**Calculated work function and density of states near the Fermi level for films that contain platinum**

Below are calculated work function and density of states near the Fermi level for 6 films that contain platinum. Method: PBEsol, program: SIESTA 5.4.2. Before these calculations, the structures had been relaxed with LDA.

```
crystal	crystal structure	film	work function (eV)	DOS within 0.2 eV of the Fermi level (states/eV per atom)
CaHfPt2(010)	Amm2	8.5 Å	3.1	0.6
Ni3CuPt2(001)	P2/m	6.2 Å	5.4	2.3
NiPt(11-20)	R-3m	8.0 Å	4.7	1.7
CoPt(11-20)	R-3m	8.0 Å	4.8	1.2
Ni2PdPtSi2(11-20)	P3m1	7.7 Å	4.8	0.5
Cu3Pt(100)	P2/m	12.6 Å	4.8	0.4
```

The density of states near the Fermi level runs from 0.4 states/eV per atom for Cu3Pt(100) up to 2.3 states/eV per atom for Ni3CuPt2(001). Sorting by density of states near the Fermi level tells little about work function. The two look unrelated in this set. For the 3 crystals that contain nickel, the density of states near the Fermi level averages 1.5 states/eV per atom. The others average 0.7 states/eV per atom.